Mean nearest-neighbour distance, band gap and effective hole mass across crystals that contain oxygen, as calculated

Unnamed-code calculations at the PBE level supplied the mean nearest-neighbour distance, band gap and effective hole mass of the 16 crystals that contain oxygen collected here.

| crystal | structure | mean nearest-neighbour distance (Å) | band gap (eV) | hole mass (mₑ) |
|---|---|---|---|---|
| FeHO2 | Pnma | 1.434 | 0.5 | 1.4 |
| Ba4Cu2Se3O3 | Cm | 2.352 | 0.3 | 0.3 |
| Si2GeSnO8 | C2 | 1.674 | 3.3 | 3.7 |
| SrSn2PbO6 | I-42m | 2.193 | 1.4 | 1.5 |
| HfMoO5 | Pm | 1.888 | 0.7 | 2.1 |
| Zn2Al2CdO6 | R3m | 1.965 | 0.8 | 1.3 |
| LuNbSi2O8 | I-4m2 | 1.727 | 2.7 | 3.3 |
| Ba4ZnCd3Se4O4 | Pm | 2.389 | 0.6 | 0.4 |
| GeC2O6 | C2 | 1.428 | 4.1 | 2.1 |
| MgZn7O8 | Pm | 1.995 | 1.0 | 0.5 |
| Mg4Cd3O7 | C2/m | 2.137 | 0.9 | 1.3 |
| ZrTiO4 | P4/mmm | 2.140 | 1.4 | 0.6 |
| ScZn2Ga3O8 | R-3m | 2.014 | 2.4 | 1.6 |
| Al3BiO6 | R3 | 1.938 | 2.7 | 1.9 |
| SiGeSn2O8 | Cmm2 | 1.890 | 1.2 | 1.6 |
| Hf2SiSnO8 | I-4m2 | 1.853 | 3.4 | 3.7 |

No other crystal in the table reaches the band gap of GeC2O6, 4.1 eV, and none falls below that of Ba4Cu2Se3O3, 0.3 eV. A larger effective hole mass generally goes with a larger band gap here, although individual crystals may not follow it. The rule does not hold for every pair. HfMoO5 has a larger effective hole mass than ZrTiO4 (2.1 mₑ against 0.6 mₑ), yet a smaller band gap (0.7 eV against 1.4 eV). The same holds for FeHO2 compared with MgZn7O8. Although FeHO2 has a larger effective hole mass (1.4 mₑ versus 0.5 mₑ), its band gap of 0.5 eV is smaller than the value of 1.0 eV for MgZn7O8. Splitting the table helps: the 3 entries that contain germanium average 2.9 eV in band gap, the remaining ones 1.4 eV.

PBE tends to give band gaps that are smaller than the measured values.